### Films that contain molybdenum: work function, density of states near the Fermi level, mean nearest-neighbour distance and surface energy

Below are the work function, density of states near the Fermi level, mean nearest-neighbour distance and surface energy for 12 films that contain molybdenum. I computed every value with r2SCAN in the unnamed code.

| crystal | crystal structure | film | work function (eV) | DOS within 0.2 eV of the Fermi level (states/eV per atom) | mean nearest-neighbour distance (Å) | surface energy (J/m²) |
|---|---|---|---|---|---|---|
| ZrMoN2(11-20) | P-6m2 | 6.0 Å | 3.6 | 0.79 | 2.058 | 1.9 |
| TiCoMo(010) | Ima2 | 8.8 Å | 3.6 | 1.14 | 2.445 | 2.8 |
| TaMoCN(11-20) | P-6m2 | 7.2 Å | 3.7 | 0.34 | 2.061 | 1.3 |
| Ta3WMo2(101) | P4/mmm | 9.1 Å | 3.8 | 0.80 | 2.690 | 3.4 |
| WMo5(100) | P2/m | 8.1 Å | 4.1 | 0.73 | 2.573 | 3.3 |
| TaMoO4(100) | Cmmm | 10.4 Å | 4.2 | 0.45 | 1.962 | 1.0 |
| V6Mo(11-20) | R-3 | 5.6 Å | 4.2 | 1.47 | 2.455 | 3.2 |
| MoSiGe(110) | I4mm | 4.6 Å | 4.2 | 0.63 | 2.507 | 2.0 |
| MoC(11-20) | WC type | 7.3 Å | 4.2 | 0.42 | 2.112 | 3.6 |
| W3MoSi8(010) | Cmmm | 11.8 Å | 4.6 | 0.31 | 2.543 | 2.6 |
| MoSiC2(11-20) | P6_3mc | 7.8 Å | 4.6 | 0.43 | 1.884 | 2.0 |
| WMo(001) | Imma | 18.0 Å | 4.7 | 0.57 | 2.697 | 3.3 |

Crystals with a higher surface energy mostly have a larger mean nearest-neighbour distance as well, though not in every case. One exception is MoC(11-20): its surface energy is higher than that of W3MoSi8(010) (3.6 J/m² against 2.6 J/m²), yet its mean nearest-neighbour distance is smaller (2.112 Å against 2.543 Å). The same kind of break shows up for MoSiC2(11-20) and TaMoCN(11-20). With 2.0 J/m², MoSiC2(11-20) has a higher surface energy than TaMoCN(11-20) with 1.3 J/m², but MoSiC2(11-20) ends up with the smaller mean nearest-neighbour distance, 1.884 Å versus 2.061 Å. Averaged over the 4 crystals that contain tungsten, the surface energy is 3.1 J/m². For the rest it is 2.2 J/m².